The volume per atom and density of states near the Fermi level of 6 crystals of space group P-3m1 that contain silver were calculated with LDA by means of CP2K. The values are reported in the table below.

| crystal | volume per atom (Å³) | DOS within 0.2 eV of the Fermi level (states/eV per atom) |
|---|---|---|
| InAg | 19.936 | 0.333 |
| Ag3Sn | 18.315 | 0.286 |
| AgSn | 21.022 | 0.419 |
| InAg3 | 17.748 | 0.288 |
| GaAg3 | 16.184 | 0.272 |
| Ag3Sb | 18.807 | 0.306 |

Crystals with a larger volume per atom tend to have a higher density of states near the Fermi level as well. An exception is provided by Ag3Sn and InAg3. The volume per atom is larger for Ag3Sn, at 18.315 Å³ compared with 17.748 Å³, yet the density of states near the Fermi level of Ag3Sn is lower, at 0.286 states/eV per atom compared with 0.288 states/eV per atom. Among the crystals listed, AgSn has the largest volume per atom, at 21.022 Å³, whereas the smallest volume per atom, 16.184 Å³, belongs to GaAg3.